The table lists the maximum atomic spin moment and maximum gap near the Fermi level of 13 point defects in crystals that contain silicon, all calculated with rSCAN in VASP. The structures come from an earlier relaxation with PBEsol.

```json
[
  {"crystal": "Mg2SiSnO6", "crystal structure": "R3", "defect": "Mg-on-Sn antisite, cell of 40 atoms", "max. spin moment of an atom (μB)": 0.2, "max. gap near the Fermi level (eV)": 4.14},
  {"crystal": "SiO2", "crystal structure": "C2", "defect": "Si vacancy (site 1 of 3), cell of 23 atoms", "max. spin moment of an atom (μB)": 0.7, "max. gap near the Fermi level (eV)": 3.78},
  {"crystal": "SiGe2SnO8", "crystal structure": "C2", "defect": "Al-doped, cell of 24 atoms", "max. spin moment of an atom (μB)": 0.3, "max. gap near the Fermi level (eV)": 3.34},
  {"crystal": "Li2TiSiO5", "crystal structure": "P4/nmm", "defect": "Li-on-Ti antisite, cell of 36 atoms", "max. spin moment of an atom (μB)": 1.1, "max. gap near the Fermi level (eV)": 3.33},
  {"crystal": "Mg2SiGeN4", "crystal structure": "Pc", "defect": "Mg vacancy (site 1 of 2), cell of 31 atoms", "max. spin moment of an atom (μB)": 0.4, "max. gap near the Fermi level (eV)": 3.24},
  {"crystal": "SiGeO4", "crystal structure": "Cmmm", "defect": "Ge vacancy, +2% biaxial strain in the (001) plane, cell of 23 atoms", "max. spin moment of an atom (μB)": 0.5, "max. gap near the Fermi level (eV)": 3.16},
  {"crystal": "Si3N4", "crystal structure": "P31c", "defect": "N vacancy (site 2 of 4), cell of 27 atoms", "max. spin moment of an atom (μB)": 0.1, "max. gap near the Fermi level (eV)": 2.52},
  {"crystal": "SnSiO4", "crystal structure": "Cmmm", "defect": "Si vacancy, +0.8% biaxial strain in the (001) plane, cell of 23 atoms", "max. spin moment of an atom (μB)": 0.5, "max. gap near the Fermi level (eV)": 2.34},
  {"crystal": "Si2Ge3SnN8", "crystal structure": "Pm", "defect": "In-doped, cell of 28 atoms", "max. spin moment of an atom (μB)": 0.3, "max. gap near the Fermi level (eV)": 1.99},
  {"crystal": "SiGe5N8", "crystal structure": "Pm", "defect": "Ge vacancy (site 4 of 5), cell of 27 atoms", "max. spin moment of an atom (μB)": 0.8, "max. gap near the Fermi level (eV)": 1.67},
  {"crystal": "Si2GeN4", "crystal structure": "Imma", "defect": "6.25% C", "max. spin moment of an atom (μB)": 0.3, "max. gap near the Fermi level (eV)": 1.43},
  {"crystal": "Li2MnSiO4", "crystal structure": "I-42m", "defect": "Si-on-Mn antisite, cell of 32 atoms", "max. spin moment of an atom (μB)": 4.5, "max. gap near the Fermi level (eV)": 1.10},
  {"crystal": "SiC", "crystal structure": "wurtzite", "defect": "C interstitial, cell of 37 atoms", "max. spin moment of an atom (μB)": 0.4, "max. gap near the Fermi level (eV)": 0.47}
]
```

In this table, the maximum gap near the Fermi level and the maximum atomic spin moment show no clear relation. The maximum atomic spin moment ranges from 0.1 μB for the N vacancy in Si3N4 to 4.5 μB for the Si-on-Mn antisite in Li2MnSiO4.